The table below gives density of states near the Fermi level and lattice parameter a for 12 crystals of space group Pm-3m that contain carbon, all calculated with r2SCAN using VASP.

| crystal | DOS within 0.2 eV of the Fermi level (states/eV per atom) | a (Å) |
|---|---|---|
| Ti3CdC | 0.679 | 4.227 |
| YC6 | 0.289 | 4.060 |
| LaC6 | 0.339 | 4.204 |
| Ta4CN3 | 0.409 | 4.420 |
| Cu3HgC | 0.275 | 3.979 |
| Sc4C3N | 0.580 | 4.643 |
| NbC | 1.010 | 4.371 |
| Ni3PbC | 0.632 | 3.917 |
| CdNi3C | 0.793 | 3.831 |
| LuRu3C | 0.557 | 4.112 |
| MgNi3C | 0.839 | 3.785 |
| HfV3C4 | 0.533 | 4.293 |

In this set, lattice parameter a and density of states near the Fermi level do not seem to be related in any clear way. For the crystals that contain nickel, 3 in all, the lattice parameter a averages 3.844 Å. For the remaining ones it averages 4.257 Å.